# Crystals that contain arsenic: band gap and mean nearest-neighbour distance

We calculated the band gap and mean nearest-neighbour distance of 13 crystals that contain arsenic with PBEsol+D3, using SIESTA. The results are collected in the table.

```json
[
  {"crystal": "Ga3AsP2 (I-4m2)", "band gap (eV)": 1.4, "mean nearest-neighbour distance (Å)": 2.379},
  {"crystal": "AlInAsP (R3m)", "band gap (eV)": 1.4, "mean nearest-neighbour distance (Å)": 2.427},
  {"crystal": "GaAlAs2 (Pmc2_1)", "band gap (eV)": 1.1, "mean nearest-neighbour distance (Å)": 2.451},
  {"crystal": "Al2AsP (P-4m2)", "band gap (eV)": 1.1, "mean nearest-neighbour distance (Å)": 2.400},
  {"crystal": "Al3In2As3P2 (R3m)", "band gap (eV)": 0.9, "mean nearest-neighbour distance (Å)": 2.459},
  {"crystal": "Ga3AlAs4 (Cm)", "band gap (eV)": 0.7, "mean nearest-neighbour distance (Å)": 2.454},
  {"crystal": "GaInAsP (Cm)", "band gap (eV)": 0.4, "mean nearest-neighbour distance (Å)": 2.440},
  {"crystal": "Ga6Sb2As3P (P1)", "band gap (eV)": 0.2, "mean nearest-neighbour distance (Å)": 2.448},
  {"crystal": "InAs (wurtzite)", "band gap (eV)": 0.0, "mean nearest-neighbour distance (Å)": 2.634},
  {"crystal": "Ga5Sb4As (Imm2)", "band gap (eV)": 0.0, "mean nearest-neighbour distance (Å)": 2.576},
  {"crystal": "Ga2InAs3 (P6_3mc)", "band gap (eV)": 0.0, "mean nearest-neighbour distance (Å)": 2.488},
  {"crystal": "GaIn6As7 (R3m)", "band gap (eV)": 0.0, "mean nearest-neighbour distance (Å)": 2.595},
  {"crystal": "AsPTe3 (P2/m)", "band gap (eV)": 0.0, "mean nearest-neighbour distance (Å)": 2.807}
]
```

The largest mean nearest-neighbour distance in the table was found for AsPTe3, at 2.807 Å. The smallest mean nearest-neighbour distance was that of Ga3AsP2, at 2.379 Å. There was a general trend in the table for the mean nearest-neighbour distance to be smaller when the band gap was larger. An exception to this was found in Al3In2As3P2 compared with Ga6Sb2As3P: 0.9 eV against 0.2 eV for the band gap, which is larger for Al3In2As3P2, but 2.459 Å against 2.448 Å for the mean nearest-neighbour distance, which is larger for Al3In2As3P2.